Crystals that contain lanthanum: elastic constant C12 and Young's modulus from calculation

For 18 crystals that contain lanthanum, the elastic constant C12 and Young's modulus were calculated with PBEsol in the unnamed plane-wave code, and the table gathers the results.

| crystal | structure | C12 (GPa) | Young's modulus (GPa) |
|---|---|---|---|
| ThLaIr6B4 | P6/mmm | 132.4 | 307.9 |
| La2O3 | P-3m1 | 130.7 | 117.2 |
| LaPt2 | cubic Laves | 127.8 | 189.2 |
| LaPd2Si3 | P6/mmm | 120.9 | 103.8 |
| La2ReO5 | P4/n | 114.6 | 150.3 |
| LaAl2N3 | P-3m1 | 112.3 | 191.0 |
| LaIn2N3 | P-3m1 | 110.6 | 167.2 |
| La2ZrPbO6 | R-3 | 108.0 | 115.5 |
| LaMgBN | P4/nmm | 97.3 | 142.7 |
| LaCe2O3 | P-3m1 | 92.3 | 211.8 |
| LaAuPb | P6_3mc | 72.0 | 92.3 |
| LaCuO2 | P6_3/mmc | 71.9 | 74.0 |
| KLaMoO4 | P4/nmm | 52.7 | 114.4 |
| LaAl | CsCl type | 44.5 | 81.5 |
| La6MgAl | P4/mmm | 28.3 | 54.1 |
| LaAs | rock salt | 22.3 | 105.7 |
| LaLu | WC type | 19.8 | 44.9 |
| La2BiTe | I4_1/amd | 11.4 | 74.2 |

Across the table, Young's moduli run from 44.9 GPa for LaLu to 307.9 GPa for ThLaIr6B4. In most rows, Young's modulus and elastic constant C12 move together: a higher Young's modulus usually comes with a higher elastic constant C12.

One pair that goes against it is LaCe2O3 and La2O3. Although LaCe2O3 has the higher Young's modulus, 211.8 GPa compared with 117.2 GPa, its elastic constant C12 of 92.3 GPa is lower than the 130.7 GPa of La2O3. Compare LaCuO2 and La2BiTe: nearly equal in Young's modulus (74.0 GPa and 74.2 GPa), they differ clearly in elastic constant C12 (71.9 GPa and 11.4 GPa).